**Computed density of states near the Fermi level and defect formation energy of point defects in crystals that contain platinum**

Listed below are the density of states near the Fermi level and defect formation energy of 15 point defects in crystals that contain platinum. The values were calculated with Quantum ESPRESSO at the PBEsol level.

```json
[
  {"crystal": "PtRh", "crystal structure": "R-3m", "defect": "Rh-on-Pt antisite, cell of 32 atoms", "DOS within 0.4 eV of the Fermi level (states/eV per atom)": 1.544, "defect formation energy (eV)": -0.1},
  {"crystal": "Al8Cd2NiPt", "crystal structure": "P2/m", "defect": "Cd vacancy (site 2 of 2), cell of 23 atoms", "DOS within 0.4 eV of the Fermi level (states/eV per atom)": 0.368, "defect formation energy (eV)": 0.4},
  {"crystal": "HgPt10Si2Pb", "crystal structure": "Pmmm", "defect": "Pb-on-Pt antisite (site 3 of 4), cell of 28 atoms", "DOS within 0.4 eV of the Fermi level (states/eV per atom)": 0.294, "defect formation energy (eV)": 0.6},
  {"crystal": "ZnPt3", "crystal structure": "Cu3Au type", "defect": "Zn-on-Pt antisite, cell of 32 atoms", "DOS within 0.4 eV of the Fermi level (states/eV per atom)": 0.721, "defect formation energy (eV)": 0.8},
  {"crystal": "PtTeSe", "crystal structure": "P3m1", "defect": "Pt-on-Se antisite, cell of 27 atoms", "DOS within 0.4 eV of the Fermi level (states/eV per atom)": 0.299, "defect formation energy (eV)": 0.8},
  {"crystal": "Li4Pd3Pt3B2", "crystal structure": "P2_1", "defect": "B vacancy (site 1 of 2), cell of 23 atoms", "DOS within 0.4 eV of the Fermi level (states/eV per atom)": 0.320, "defect formation energy (eV)": 1.1},
  {"crystal": "PtGe2", "crystal structure": "Pnnm", "defect": "Pt interstitial, cell of 25 atoms", "DOS within 0.4 eV of the Fermi level (states/eV per atom)": 0.325, "defect formation energy (eV)": 1.1},
  {"crystal": "PdPt7Si7Ge", "crystal structure": "Pm", "defect": "Si vacancy (site 4 of 5), cell of 31 atoms", "DOS within 0.4 eV of the Fermi level (states/eV per atom)": 0.239, "defect formation energy (eV)": 1.2},
  {"crystal": "PtTe", "crystal structure": "R-3m", "defect": "Te interstitial, cell of 29 atoms", "DOS within 0.4 eV of the Fermi level (states/eV per atom)": 0.451, "defect formation energy (eV)": 1.3},
  {"crystal": "In4AuPt", "crystal structure": "R-3m", "defect": "Au vacancy, cell of 23 atoms", "DOS within 0.4 eV of the Fermi level (states/eV per atom)": 0.407, "defect formation energy (eV)": 1.4},
  {"crystal": "ZrPt4MoSi6", "crystal structure": "Pm", "defect": "Pt interstitial, cell of 25 atoms", "DOS within 0.4 eV of the Fermi level (states/eV per atom)": 0.303, "defect formation energy (eV)": 1.6},
  {"crystal": "Pt2Si3", "crystal structure": "P6_3/mmc", "defect": "Pt-on-Si antisite (6-fold site), cell of 30 atoms", "DOS within 0.4 eV of the Fermi level (states/eV per atom)": 0.308, "defect formation energy (eV)": 1.8},
  {"crystal": "LaInPt4", "crystal structure": "F-43m", "defect": "Pt vacancy, cell of 23 atoms", "DOS within 0.4 eV of the Fermi level (states/eV per atom)": 0.446, "defect formation energy (eV)": 1.9},
  {"crystal": "PdPtW", "crystal structure": "Imm2", "defect": "Pd vacancy, −1.2% biaxial strain in the (001) plane, cell of 26 atoms", "DOS within 0.4 eV of the Fermi level (states/eV per atom)": 0.552, "defect formation energy (eV)": 2.3},
  {"crystal": "PdPtSi", "crystal structure": "I-4m2", "defect": "Pt-on-Si antisite, +3% biaxial strain in the (001) plane, cell of 24 atoms", "DOS within 0.4 eV of the Fermi level (states/eV per atom)": 0.425, "defect formation energy (eV)": 3.2}
]
```

The defect formation energies are not ordered in any evident manner by the densities of states near the Fermi level. All defects are neutral. Their energies are given with respect to exchange of atoms with the pure elements.